**Band gaps across a set of crystals of three elements**

For 11 crystals of three elements, the band gaps were calculated with GLLB-SC using GPAW, and the results are collected in the following table. The crystal structures used here had been relaxed beforehand with PBE. The mean atomic mass listed in the table is obtained from the formula, not from the calculations.

```
crystal	structure	band gap (eV)	mean atomic mass (u)
Ba3BiN	P6_3/mmc	2.0	127.0
Rb2Pd3Te4	Fddd	0.9	111.2
Ba2ZrO4	I4/mmm	5.9	61.4
PbTiO3	I4/mcm	3.0	60.6
Zn3SeS2	C222	1.9	56.5
SrClF	P4/nmm	10.2	47.4
Rb2SnF6	P-3	9.6	44.8
RbBrO3	R3m	6.4	42.7
Sc2InN3	C2/m	2.6	41.1
SnSiO4	C222_1	6.0	35.1
Si8GeC	P1	0.3	30.9
```

Comparing the band gap with the mean atomic mass across the table reveals no clear trend. At 10.2 eV, the band gap of SrClF is largest among these crystals, and at 0.3 eV, that of Si8GeC is smallest.